The formation energy, lattice parameter b and lattice parameter c of 6 crystals of space group Pnnm that contain silicon were calculated with PBE+U in VASP, and the results are collected in the following table.

| crystal | formation energy (eV/atom) | b (Å) | c (Å) |
|---|---|---|---|
| EuW4Si2 | 0.047 | 16.53 | 4.411 |
| GdW4Si2 | -0.085 | 16.41 | 4.383 |
| GdRe3MoSi2 | -0.381 | 15.64 | 4.232 |
| GdMn4Si2 | -0.430 | 14.84 | 3.906 |
| CaGd2Au7Si4 | -0.559 | 13.39 | 4.340 |
| LiGd2SiGe2 | -0.652 | 11.19 | 4.244 |

The order of the crystals by lattice parameter b and by formation energy is identical, without exception. No crystal in the table exceeds the lattice parameter b of EuW4Si2 (16.53 Å), and none falls below that of LiGd2SiGe2 (11.19 Å).

Not all of these crystals are necessarily makeable, and calculations of this kind do not decide the matter. Some exist only on paper.